Density and mean nearest-neighbour distance across crystals of space group Pm that contain sulfur

For 11 crystals of space group Pm that contain sulfur, the density and mean nearest-neighbour distance given here were computed with LDA, using SIESTA 5.4.2. The mean atomic mass needs no calculation of this kind, since it is fixed by the formula of each crystal.

| crystal | density (g/cm³) | mean nearest-neighbour distance (Å) | mean atomic mass (u) |
|---|---|---|---|
| ZrTeS2 | 5.291 | 2.514 | 70.74 |
| NbSn3Se4S4 | 5.243 | 2.531 | 74.43 |
| ZnCd2HgS4 | 5.616 | 2.411 | 77.38 |
| Mo4Se5S3 | 6.413 | 2.444 | 72.90 |
| ReMo3Te2SeS5 | 7.077 | 2.454 | 80.71 |
| Sb4Te2SeS3 | 5.784 | 2.830 | 91.74 |
| Ge2TeS | 5.365 | 2.590 | 76.23 |
| HfSnSe2S2 | 6.232 | 2.568 | 86.54 |
| In4Te2SeS | 5.579 | 2.654 | 103.19 |
| ZrWTe2S2 | 7.178 | 2.566 | 99.06 |
| ZrSi4Sn3S2O14 | 4.755 | 1.739 | 35.33 |

The mean nearest-neighbour distance ranges from 1.739 Å for ZrSi4Sn3S2O14 to 2.830 Å for Sb4Te2SeS3. As a rule, though with exceptions, a crystal whose mean nearest-neighbour distance is larger also has a higher mean atomic mass. Among the crystals that break the pattern are ZrTeS2 and ZnCd2HgS4, where a larger mean nearest-neighbour distance for ZrTeS2 (2.514 Å against 2.411 Å) goes with a lower mean atomic mass (70.74 u against 77.38 u).